# Calculated defect formation energy and maximum shift of a host atom for point defects in crystals that contain titanium

The table below lists the defect formation energy and maximum shift of a host atom of 18 point defects in crystals that contain titanium, all calculated with PBE in VASP 6.6.1.

```
crystal       crystal structure                                                      defect  defect formation energy (eV)  max. shift of a host atom (Å)
SrTiO3         cubic perovskite                         Sr-on-Ti antisite, cell of 40 atoms                          9.94                            0.2
Ti4AlMo2Sn                 R-3m                         Sn-on-Mo antisite, cell of 32 atoms                          0.10                            0.1
HfTi4N5                    I4/m                                Ti vacancy, cell of 29 atoms                          2.61                            0.1
Zr2TiSnS8                  C2/m  Sn-on-S antisite (next to 1 Sn and 2 Zr), cell of 24 atoms                          0.80                            0.6
TiTaNbC3                   I4mm   C vacancy (next to 1 Nb, 1 Ta and 4 Ti), cell of 29 atoms                          0.58                            0.2
BaSr2Ti2SnO9               P3m1           Ti-on-Sr antisite (site 1 of 2), cell of 30 atoms                          2.74                            0.5
TiIr3O8                    P2/m                   O vacancy (site 2 of 4), cell of 23 atoms                          3.39                            0.1
HfTi2N3                   P-3m1                  N vacancy (next to 6 Ti), cell of 23 atoms                          2.70                            0.1
BaCaTi2O6                  Amm2                                Ti vacancy, cell of 29 atoms                         11.48                            1.5
TiSiN2O                      Cc                           Li interstitial, cell of 31 atoms                         −0.77                            0.3
ZrTiCrN3                   P3m1         N vacancy (next to 3 Ti and 3 Zr), cell of 23 atoms                          2.82                            0.1
TiGa3N4                   Pm-3m                            N interstitial, cell of 33 atoms                          1.89                            0.7
Hf3TiN4                   Pm-3m                                Ti vacancy, cell of 31 atoms                          1.69                            0.1
TiTaNb2C4                  P2/m                         Nb-on-Ti antisite, cell of 32 atoms                          0.74                            0.0
Ti3CN2                    P-3m1          Ti vacancy (next to 3 C and 3 N), cell of 23 atoms                          5.29                            0.1
TiAl10Mo                   P312                  Al vacancy (site 3 of 5), cell of 35 atoms                          2.05                            0.1
BaSrTi2O6                  Imm2                                Ti vacancy, cell of 29 atoms                         14.26                            0.3
TiCoNiSi6                  P3m1                                Ti vacancy, cell of 35 atoms                          2.82                            0.1
```

Within this set, knowing the maximum shift of a host atom of a crystal said little about its defect formation energy. We compared the 3 crystals that contain barium with the rest: their mean defect formation energy was 9.49 eV, compared with 2.44 eV for the others. We considered neutral defects only, and their energies assumed that atoms were exchanged with the pure elements.